The 12 crystals that contain antimony in the following table were each treated with PET-MAD-S 1.6+D3(BJ) in UPET 0.3.1, and the table shows the calculated maximum zone-centre phonon frequency without LO shift and Poisson's ratio.

```
crystal              max. phonon at Γ, no LO shift (cm⁻¹)  Poisson's ratio
B6Sb (R-3m)                                       1008.17             0.18
Al5SbAs3P (Imm2)                                   425.55             0.26
Al3SbAsP (Imm2)                                    407.50             0.26
In3SbSe4S2 (Cm)                                    304.05             0.34
GaIn4Sb4P (Cm)                                     300.00             0.29
ScSbTeSe2 (P2/m)                                   258.09             0.24
ScSb3Te4Se2 (Pm)                                   229.52             0.23
ScBi2SbTe6 (Cm)                                    211.71             0.25
Bi2Sb4Te3Se6 (C2/m)                                199.30             0.28
SrCaSbI (P4/mmm)                                   177.95             0.22
Sb2Te3 (Pnma)                                      177.01             0.31
BiSbTe2Se (C2/m)                                   173.91             0.25
```

The Poisson's ratio ranges from 0.18 for B6Sb to 0.34 for In3SbSe4S2. Knowing the Poisson's ratio of a crystal in this table tells us little about its maximum zone-centre phonon frequency without LO shift.